We calculated the band gap and formation energy of 13 crystals that contain rubidium with PBE+D3(BJ) in CP2K 2026.2. The table gives the values. The mean atomic mass was taken from the chemical formula and was not calculated.

\begin{tabular}{lrrr}
\hline
crystal & band gap (eV) & mean atomic mass (u) & formation energy (eV/atom) \\
\hline
CsRbBr2 (P4/mmm) & 4.090 & 95 & -1.9666 \\
Rb3LiGe4 (Pnma) & 0.948 & 69 & -0.2641 \\
Cs5RbCl6 (P-3m1) & 4.897 & 80 & -2.1635 \\
RbPbIBr2 (P4/mmm) & 1.208 & 116 & -1.3565 \\
RbPb2I5 (I4/mcm) & 1.950 & 142 & -1.2072 \\
RbH (rock salt) & 2.912 & 43 & -0.2380 \\
Rb4SrSe2F2 (P4/mmm) & 1.020 & 69 & -1.5826 \\
Rb6AsP (P-6m2) & 0.000 & 77 & -0.2379 \\
CsRbSr2Cl6 (Amm2) & 5.300 & 61 & -2.4348 \\
RbCl (rock salt) & 4.887 & 60 & -2.1432 \\
RbSrCl3 (Cmcm) & 5.259 & 56 & -2.4290 \\
RbAgBr2 (P-3m1) & 2.073 & 88 & -1.1681 \\
RbAgCl2 (P-3m1) & 2.439 & 66 & -1.2508 \\
\hline
\end{tabular}

- CsRbSr2Cl6 gave the largest band gap of all the crystals listed (5.300 eV), and Rb6AsP gave the smallest band gap (0.000 eV).
- Crystals with a higher formation energy mostly had a smaller band gap.
- The tendency did not hold for RbH and Rb4SrSe2F2. Although the formation energy of RbH was higher (−0.2380 eV/atom, compared with −1.5826 eV/atom), its band gap came out larger (2.912 eV, compared with 1.020 eV).
- For RbH and Rb6AsP, the formation energy was almost the same (−0.2380 eV/atom and −0.2379 eV/atom), while the band gap was clearly different (2.912 eV and 0.000 eV).